# Table of elastic constant C12, electronic permittivity, formation energy and shear modulus for crystals that contain gallium

For 11 crystals that contain gallium, the elastic constant C12, electronic permittivity, formation energy and shear modulus were calculated with PBEsol using VASP, and the results are given below. Whether each of these crystals can actually be made is not established by such calculations, and some are known only on paper.

| crystal | structure | C12 (GPa) | electronic relative permittivity | formation energy (eV/atom) | shear modulus (GPa) |
|---|---|---|---|---|---|
| Al2GaAs2P | P3m1 | 48 | 10.290 | -0.43 | 42.8 |
| Sc2AlGaS6 | R3 | 78 | 9.148 | -1.34 | 27.1 |
| GaAlN2 | P3m1 | 133 | 5.127 | -1.07 | 113.0 |
| Ga2CdS4 | spinel | 75 | 7.922 | -0.61 | 26.8 |
| LiGaC | P6_3/mmc | 147 | 11.261 | 0.23 | 47.6 |
| AlGaB2N4 | P-42m | 190 | 5.175 | -0.90 | 180.0 |
| MgGa2GeN4 | I-4 | 140 | 5.579 | -0.64 | 94.4 |
| Ga2CS | P3m1 | 63 | 8.212 | -0.06 | 56.3 |
| AlGaAg2O4 | P-3m1 | 88 | 6.091 | -1.69 | 55.7 |
| Cs2LiGaH6 | P-3m1 | 15 | 4.008 | -0.24 | 14.8 |
| AlGa3O6 | R3 | 173 | 4.061 | -2.25 | 106.2 |

For most crystals in the table, a higher elastic constant C12 is accompanied by a higher shear modulus. Against this tendency, the shear modulus of Sc2AlGaS6 (27.1 GPa) is lower than that of Ga2CS (56.3 GPa), even though the elastic constant C12 of Sc2AlGaS6 (78 GPa) is higher than that of Ga2CS (63 GPa). Among the listed crystals, the elastic constant C12 of AlGaB2N4 is highest and that of Cs2LiGaH6 is lowest, with 190 GPa and 15 GPa respectively.